# Results for the effective hole mass and band gap of crystals that contain indium

Calculations with optB88-vdW in VASP 6.6.1 gave the effective hole mass and band gap for 10 crystals that contain indium, which are tabulated below. The geometries were taken from an earlier relaxation with PBEsol.

| crystal | hole mass (mₑ) | band gap (eV) |
|---|---|---|
| Zn4In2CuAgSe8 (Amm2) | 0.1 | 0.3 |
| Al5In3Sb8 (Cm) | 0.1 | 0.7 |
| In2Te5 (I4/m) | 0.3 | 0.7 |
| NaInPI (R3m) | 0.3 | 0.8 |
| Al5InSb6 (Pmm2) | 0.2 | 1.0 |
| AlIn3P4 (P-43m) | 0.2 | 1.2 |
| Al5InAs6 (Pmm2) | 0.4 | 1.3 |
| Al5InP6 (Pmm2) | 0.5 | 1.5 |
| Al5In3P8 (Cm) | 0.3 | 1.6 |
| ScInSi2O7 (C2) | 2.3 | 3.7 |

In general, a larger effective hole mass went together with a larger band gap, although not in every case. The tendency did not hold for In2Te5 compared with Al5InSb6: with a larger effective hole mass (0.3 mₑ against 0.2 mₑ), In2Te5 had a smaller band gap, 0.7 eV against 1.0 eV.

The trend was likewise not followed by NaInPI relative to AlIn3P4. The effective hole mass was 0.3 mₑ for NaInPI and 0.2 mₑ for AlIn3P4, while the band gap was 0.8 eV for NaInPI and 1.2 eV for AlIn3P4, so a larger effective hole mass was paired with a band gap that was smaller. Replacing one element by the next heavier member of its group decreased the band gap at each step: Al5InP6 1.5 eV, Al5InAs6 1.3 eV, Al5InSb6 1.0 eV.